The table lists the maximum zone-centre phonon frequency without LO shift, lattice parameter a and formation energy of 8 crystals of space group Fmmm that contain tungsten, calculated with SevenNet-0 in SevenNet.

```
crystal	max. phonon at Γ, no LO shift (cm⁻¹)	a (Å)	formation energy (eV/atom)
VW2Si6	372	4.5366	-0.44
W2MoSi6	352	4.5673	-0.47
TaW2Si6	344	4.6167	-0.40
NbW2Si6	340	4.6243	-0.42
Nb2W	203	3.2493	-0.10
Re2W	171	3.1666	0.02
TaW6	159	3.2090	-0.06
Ta2W	133	3.2635	-0.11
```

In most cases, a crystal with a higher formation energy has a smaller lattice parameter a. One exception is TaW2Si6 compared with VW2Si6: a higher formation energy (-0.40 eV/atom against -0.44 eV/atom), but a larger lattice parameter a (4.6167 Å against 4.5366 Å). With one element replaced by the next in its group, the lattice parameter a follows no single direction: VW2Si6 4.5366 Å, NbW2Si6 4.6243 Å, TaW2Si6 4.6167 Å. The largest lattice parameter a belongs to NbW2Si6 at 4.6243 Å, the smallest lattice parameter a to Re2W at 3.1666 Å. Mean lattice parameter a: 4.5862 Å for the 4 crystals that contain silicon, 3.2221 Å for the others.